### Band gap and mean nearest-neighbour distance for crystals of space group P6_3/mmc

Set: 14 crystals of space group P6_3/mmc. Quantities: band gap and mean nearest-neighbour distance. Source: r2SCAN+D3(BJ) calculations in GPAW. Mean atomic mass comes from the formula, not from the calculations.

| crystal | mean atomic mass (u) | band gap (eV) | mean nearest-neighbour distance (Å) |
|---|---|---|---|
| SiC | 20 | 1.4 | 1.777 |
| LiBeAs | 30 | 1.7 | 2.398 |
| TiS2 | 37 | 0.0 | 2.435 |
| HBr | 40 | 1.5 | 1.940 |
| GeS2 | 46 | 0.0 | 2.469 |
| LiBeSb | 46 | 1.2 | 2.597 |
| SnS2 | 61 | 0.4 | 2.608 |
| TiSe2 | 69 | 0.0 | 2.566 |
| Ge | 73 | 0.3 | 2.443 |
| LiBeBi | 75 | 1.1 | 2.668 |
| NbSe2 | 84 | 0.0 | 2.596 |
| CdSe | 96 | 0.7 | 2.641 |
| TiTe2 | 101 | 0.0 | 2.782 |
| Cs3AuTe | 145 | 2.3 | 3.696 |

Of all entries, Cs3AuTe shows the largest mean nearest-neighbour distance, 3.696 Å. At the other end is SiC, with 1.777 Å. A larger mean nearest-neighbour distance usually goes with a higher mean atomic mass in this table. LiBeSb goes against this. Its mean nearest-neighbour distance is larger than that of Ge (2.597 Å against 2.443 Å). Yet its mean atomic mass is lower (46 u against 73 u). Only one element is swapped, moving down its group. The mean nearest-neighbour distance goes up step by step: LiBeAs 2.398 Å, LiBeSb 2.597 Å, LiBeBi 2.668 Å.